For 12 crystals that contain gallium, the mean nearest-neighbour distance, band gap and density were calculated with TPSS using VASP. The results are collected in the following table. The mean atomic mass listed in the table is not a calculated result. It follows directly from the chemical formula.

| crystal | structure | mean nearest-neighbour distance (Å) | mean atomic mass (u) | band gap (eV) | density (g/cm³) |
|---|---|---|---|---|---|
| Sc2AlGaO6 | R3 | 1.95 | 28.26 | 4.805 | 4.521 |
| GaAlP2 | P-4m2 | 2.37 | 39.66 | 1.680 | 3.190 |
| AlGa3P2N2 | P3m1 | 2.08 | 40.76 | 0.000 | 4.351 |
| Ga5InN6 | P3m1 | 1.97 | 45.62 | 0.637 | 6.158 |
| GaP | wurtzite | 2.37 | 50.35 | 1.426 | 4.058 |
| GaBAs2 | P-4m2 | 2.23 | 57.59 | 0.485 | 5.243 |
| GaAlAs2 | P-4m2 | 2.47 | 61.64 | 1.129 | 4.399 |
| Ga3InAs4 | P3m1 | 2.50 | 77.96 | 0.000 | 5.230 |
| GaAlSb2 | P-4m2 | 2.68 | 85.06 | 0.486 | 4.762 |
| LaGa2 | I4_1/amd | 2.77 | 92.79 | 0.000 | 6.561 |
| GaIn3SbAs3 | Pmm2 | 2.64 | 95.09 | 0.000 | 5.383 |
| Ba3GaO | Pm-3m | 2.93 | 99.54 | 0.000 | 5.195 |

The mean atomic mass and the band gap tend to move in opposite directions: where the mean atomic mass is higher, the band gap is mostly smaller. The tendency does not hold for GaAlAs2 and AlGa3P2N2. Although the mean atomic mass of GaAlAs2 is higher (61.64 u, compared with 40.76 u), its band gap of 1.129 eV is larger than the 0.000 eV of AlGa3P2N2. Taking the 5 crystals that contain aluminium as a group gives a mean band gap of 1.620 eV, compared with 0.364 eV for the rest of the table. In the series GaAlP2 1.680 eV, GaAlAs2 1.129 eV, GaAlSb2 0.486 eV, only one element changes, moving down its group, and the band gap falls at each step.